This table gives the outward shift of the neighbours, maximum shift of a host atom and gap between filled and empty levels of 6 selenium vacancies. All values were calculated with PBE+D4 using CP2K.

| crystal | crystal structure | defect | mean outward shift of neighbours (Å) | max. shift of a host atom (Å) | gap between filled and empty levels (eV) |
|---|---|---|---|---|---|
| LiSbSe2 | R-3m | Se vacancy, cell of 27 atoms | −0.031 | 0.234 | 0.66 |
| Bi3SbSe6 | – | Se vacancy (site 2 of 6), sheet, cell of 19 atoms | −0.059 | 0.114 | 0.52 |
| Cd4Te2SeS | R3m | Se vacancy, cell of 31 atoms | −0.200 | 0.988 | 0.38 |
| Cd3Hg2Te3Se2 | R3m | Se vacancy (next to 1 Cd and 3 Hg), cell of 29 atoms | −0.068 | 1.809 | 0.35 |
| Cd2SeS | P4/mmm | Se vacancy, cell of 31 atoms | 0.016 | 0.089 | 0.00 |
| Se | P3_221 | Se vacancy, cell of 26 atoms | −0.190 | 0.238 | 0.00 |

The maximum shift of a host atom ranges from 0.089 Å for the Se vacancy in Cd2SeS to 1.809 Å for the Se vacancy in Cd3Hg2Te3Se2. There is a general tendency for the outward shift of the neighbours to be smaller when the maximum shift of a host atom is larger. The tendency does not hold for the Se vacancy in LiSbSe2 and the Se vacancy in Bi3SbSe6. The maximum shift of a host atom of the Se vacancy in LiSbSe2 is larger (0.234 Å, against 0.114 Å for the Se vacancy in Bi3SbSe6). Its outward shift of the neighbours is larger (−0.031 Å, against −0.059 Å). The maximum shift of a host atom of the Se vacancy in LiSbSe2 (0.234 Å) is close to that of the Se vacancy in Se (0.238 Å), whereas the outward shift of the neighbours is −0.031 Å for the Se vacancy in LiSbSe2 and −0.190 Å for the Se vacancy in Se.